The following table holds calculated values. It gives the distance to the site's neighbours and change in volume per atom for 12 point defects in crystals that contain germanium. The calculations used rSCAN in VASP 6.6.1.

```
crystal	crystal structure	defect	mean distance to neighbours (Å)	change in volume (%)
HfGeO4	P6_3mc	Bi-doped, cell of 36 atoms	2.082	3.6
GeSnPb2	R3m	25% Sb	2.995	3.4
Si6GeC5	Pmm2	16.7% Ga	1.991	2.7
SiGe6Sn5	P3m1	20% Sb	2.724	2.3
Ti3GeC2	P6_3/mmc	25% B	2.195	2.3
Ti2SiGe	C2/m	25% As	2.886	2.1
LaAuGe	P6_3mc	25% Al	2.597	1.2
Si4Ge3Sn3	Imm2	25% Ga	2.572	1.2
Si3Ge5	P3m1	As-doped, cell of 32 atoms	2.474	0.4
HgGeO3	R32	N-doped, cell of 30 atoms	1.979	0.0
Si4Ge5Sn3	P3m1	11.1% Al	2.452	-1.5
VGe3	Pm-3n	16.7% Si	2.917	-3.2
```

In this table, the change in volume per atom and the distance to the site's neighbours show no clear relation. The distance to the site's neighbours ranges from 1.979 Å for N-doped HgGeO3 to 2.995 Å for GeSnPb2 with 25% Sb.